Calculations with PET-MAD-S 1.6 in UPET provided the volume per atom and density of 15 crystals that contain nitrogen, which are presented in the following table. The mean atomic mass is determined by the formula of each crystal and is therefore independent of the calculations.

\begin{tabular}{lrrr}
\hline
crystal & volume per atom (Å³) & mean atomic mass (u) & density (g/cm³) \\
\hline
Hf4NbN5 (I4/mmm) & 11.5 & 87.69 & 12.7 \\
Hf2N (rutile) & 15.3 & 123.66 & 13.4 \\
YTlGe2N4 (I-4) & 14.3 & 61.82 & 7.2 \\
Ga3PN2 (Cmc2\_1) & 13.8 & 44.69 & 5.4 \\
HfWN2 (Pmm2) & 10.8 & 97.59 & 14.9 \\
HfSi5N8 (I-4) & 10.5 & 30.78 & 4.9 \\
ZrTa3Nb4N8 (P3m1) & 10.8 & 69.86 & 10.7 \\
ZrTaNb2N4 (Pmm2) & 11.0 & 64.25 & 9.7 \\
Al5GaIn2N8 (P3m1) & 11.8 & 34.15 & 4.8 \\
Ga5InN6 (Pm) & 12.0 & 45.62 & 6.3 \\
AlIn2PN4 (Pm) & 13.9 & 42.95 & 5.1 \\
Zr2Nb3C2N3 (I4mm) & 11.6 & 52.72 & 7.5 \\
Ga2InN3 (Cmc2\_1) & 12.6 & 49.38 & 6.5 \\
Y3SiBrN4 (P-43m) & 16.1 & 47.86 & 5.0 \\
GaIn2BN4 (Pm) & 12.0 & 45.78 & 6.3 \\
\hline
\end{tabular}

Crystals with a higher mean atomic mass tend to have a higher density as well, although the trend is not without exceptions. An exception is Y3SiBrN4. Its mean atomic mass (47.86 u) is higher than that of Ga3PN2 (44.69 u), yet its density, 5.0 g/cm³, is lower than the 5.4 g/cm³ of Ga3PN2. Of the two, Y3SiBrN4 is less dense even though its atoms are heavier. The reason is the volume per atom, 16.1 Å³ for Y3SiBrN4 and 13.8 Å³ for Ga3PN2.

These calculations do not indicate whether each crystal can be produced. Some of the crystals considered exist only on paper.